This table collects calculated effective hole mass and band gap for 6 crystals that contain arsenic, obtained with PBE in FLEUR. Before these calculations, the structures were relaxed with PBEsol. The mean atomic mass follows from the chemical formula alone.

| crystal | structure | hole mass (mₑ) | mean atomic mass (u) | band gap (eV) |
|---|---|---|---|---|
| CoAgAsCl | R3m | 4.3 | 69.3 | 0.51 |
| Mg6AsP3 | R-3m | 0.5 | 31.4 | 0.56 |
| Mg3AsP | Cmme | 0.5 | 35.8 | 0.53 |
| AlB2AsP2 | I-4m2 | 0.3 | 30.9 | 0.58 |
| BAs | zinc blende | 0.2 | 42.9 | 1.19 |
| Mg3As2 | P-3m1 | 0.2 | 44.6 | 0.95 |

Most crystals with a larger effective hole mass show a smaller band gap. The mean band gap is 0.56 eV for the 3 crystals that contain phosphorus and 0.88 eV for the others. The largest band gap in the table belongs to BAs, at 1.19 eV, and the smallest to CoAgAsCl, at 0.51 eV.